## A computational survey of Debye temperature, shear modulus, mean nearest-neighbour distance and elastic constant C12 in crystals of space group P4/mmm

Here I report calculated Debye temperature, shear modulus, mean nearest-neighbour distance and elastic constant C12 for 15 crystals of space group P4/mmm. All values come from PBE calculations carried out in Quantum ESPRESSO.

```
crystal	elastic Debye temperature (K)	shear modulus (GPa)	mean nearest-neighbour distance (Å)	C12 (GPa)
Al2NiRu	539	100.44	2.560	130
TiTaAl5Co	496	79.75	2.686	123
ZrSnPb2O6	417	77.96	2.238	116
Na2TaNbO6	631	108.08	2.150	72
Y2PN	493	77.93	2.662	65
YSc2AlN4	780	134.24	2.102	57
YSc2GaN4	686	119.29	2.140	53
BaSrSO	310	33.82	2.891	41
NaLaBiI	172	16.76	3.291	35
BaSrTeO	236	24.71	3.097	31
CuPbPF	242	26.21	2.301	28
Li4PbSe2I2	178	11.30	2.700	18
LiInS	252	17.53	2.559	12
RbLiH2	299	11.94	2.697	9
ScH2F	519	26.93	1.968	4
```

I observe a tendency for the shear modulus to increase along with the Debye temperature, with some exceptions. Compare RbLiH2 and BaSrTeO. The Debye temperature of RbLiH2 is higher (299 K against 236 K), but its shear modulus is lower (11.94 GPa against 24.71 GPa), contrary to the tendency. I find another exception in ScH2F and ZrSnPb2O6. With 519 K against 417 K, ScH2F has the higher Debye temperature, but its shear modulus is lower than that of ZrSnPb2O6, at 26.93 GPa compared with 77.96 GPa. Among the crystals, 3 contain scandium. Their mean Debye temperature is 662 K, compared with 355 K for the others. The Debye temperature ranges from 172 K for NaLaBiI to 780 K for YSc2AlN4.